I calculated the maximum atomic spin moments of 17 crystals that contain titanium with r2SCAN+rVV10, using VASP, and collect the results in the table below. All calculations start from structures that I relaxed previously with PBE. The mean atomic mass follows from the formula and does not depend on the calculations.

| crystal | structure | max. spin moment of an atom (μB) | mean atomic mass (u) |
|---|---|---|---|
| TiMnO3 | R-3 | 4.43 | 30.16 |
| Ti3Co3Si2Ge | P-6 | 0.52 | 49.91 |
| TiNb2VO8 | C2/m | 1.92 | 34.38 |
| LaTiBi2O6 | P3m1 | 0.89 | 70.07 |
| TiV2WO8 | C2/m | 1.62 | 38.47 |
| GdTiSO2 | P4/mmm | 6.72 | 53.84 |
| TiCrCN | Pmmm | 2.58 | 31.47 |
| ZrTi2NbO8 | P-1 | 0.36 | 33.99 |
| LaTiFe2O6 | P3m1 | 3.91 | 39.45 |
| TiFeO3 | R3c | 3.75 | 30.34 |
| Rb2TiAgF6 | Fm-3m | 0.91 | 44.07 |
| EuTiO3 | cubic perovskite | 6.45 | 49.56 |
| TiNbV2O8 | Cmm2 | 1.51 | 30.89 |
| Ti3Co3SiGe2 | P-6 | 0.68 | 54.86 |
| Mg7Ti | Fm-3m | 1.50 | 27.25 |
| TiV2WS8 | C2/m | 1.40 | 49.17 |
| TiCrCN | R3m | 2.54 | 31.47 |

Across this set, the mean atomic mass does not follow the maximum atomic spin moment in any clear way. In this set, the maximum atomic spin moment is largest for GdTiSO2 and smallest for ZrTi2NbO8, at 6.72 μB and 0.36 μB respectively.